**Calculated distance to the site's neighbours and density of states near the Fermi level of point defects in crystals that contain titanium**

This table holds the distance to the site's neighbours and density of states near the Fermi level that I calculated for 14 point defects in crystals that contain titanium. The calculations were done with r2SCAN+D3(BJ) in VASP 6.6.1.

| crystal | crystal structure | defect | mean distance to neighbours (Å) | DOS within 0.4 eV of the Fermi level (states/eV per atom) |
|---|---|---|---|---|
| TiMo3Te8 | Pm | 6.25% Bi | 2.9039 | 0.5 |
| TiSnSe4 | P2/m | Bi-doped, cell of 24 atoms | 2.8566 | 0.2 |
| TiPdMoS6 | Cm | Sb-doped, cell of 27 atoms | 2.7789 | 0.3 |
| ZrTiPt2Te8 | P2/m | 6.25% Bi | 2.7732 | 0.4 |
| TiPt3Se7S | Pm | 14.3% Br | 2.7492 | 0.3 |
| TiSn2Se3S3 | P3m1 | 12.5% Bi | 2.7394 | 0.1 |
| TiMoSeS3 | P3m1 | Bi-doped, cell of 24 atoms | 2.7252 | 0.3 |
| TiCl3 | R-3 | 12.5% Sn | 2.7190 | 0.3 |
| TiPtTe2Se2 | P-3m1 | Rh-doped, cell of 24 atoms | 2.6213 | 0.5 |
| TiSe2 | CdI2 type | 25% As | 2.6141 | 0.4 |
| TiWMoS6 | P3m1 | 16.7% As | 2.5539 | 0.5 |
| TiSnTe2S2 | P3m1 | P-doped, cell of 24 atoms | 2.5478 | 0.3 |
| TiMoSe4 | P-6m2 | V-doped, cell of 24 atoms | 2.4978 | 0.4 |
| HfTi4Se7S3 | P3m1 | 16.7% P | 2.4634 | 0.2 |

No clear connection between the distance to the site's neighbours and the density of states near the Fermi level shows up in these results. The largest value of distance to the site's neighbours in this set, 2.9039 Å, is that of TiMo3Te8 with 6.25% Bi. The smallest, 2.4634 Å, is that of HfTi4Se7S3 with 16.7% P. The distance to the site's neighbours hardly separates TiWMoS6 with 16.7% As from P-doped TiSnTe2S2 (2.5539 Å against 2.5478 Å). The density of states near the Fermi level, however, does: 0.5 states/eV per atom for TiWMoS6 with 16.7% As, 0.3 states/eV per atom for P-doped TiSnTe2S2.